# Table of substitution energy and distance to the site's neighbours, point defects in crystals that contain boron

Calculated substitution energy and distance to the site's neighbours for 12 point defects in crystals that contain boron follow. Method: PET-MAD-S 1.6, program: UPET.

| crystal | crystal structure | defect | substitution energy (eV) | mean distance to neighbours (Å) |
|---|---|---|---|---|
| YB6 | Pm-3m | Lu-doped, cell of 56 atoms | 0.74 | 3.0084 |
| AlMoB | Cmcm | Sn-doped, cell of 30 atoms | 1.88 | 2.4735 |
| Mn2B | I4/mcm | S-doped, cell of 24 atoms | 1.70 | 2.2147 |
| MoB4 | Immm | Zn-doped, cell of 25 atoms | 1.99 | 2.1286 |
| GaB3SbAs3 | Pmm2 | Sn-doped, cell of 32 atoms | 1.12 | 2.6087 |
| MgAl3B8 | P6/mmm | Pb-doped, cell of 48 atoms | 4.24 | 2.6658 |
| Al2BAs3 | P3m1 | Ge-doped, cell of 24 atoms | 1.88 | 2.0467 |
| HfTiB4 | P6/mmm | V-doped, cell of 24 atoms | 1.04 | 2.3746 |
| AlBN2 | P3m1 | Ge-doped, −1% biaxial strain in the (0001) plane, cell of 36 atoms | 1.37 | 1.8622 |
| B6AsP5 | Cm | Se-doped, cell of 24 atoms | 1.15 | 2.0888 |
| ScB2 | P6/mmm | Lu-doped, cell of 54 atoms | 0.51 | 2.5549 |
| BAs | zinc blende | Cl-doped, cell of 54 atoms | 2.38 | 2.2994 |

No clear link between distance to the site's neighbours and substitution energy appears in these data. For the 4 crystals that contain aluminium, the mean substitution energy comes to 2.34 eV. The other crystals give 1.33 eV. The defect energies are for neutral defects, with atoms exchanged with the pure elements.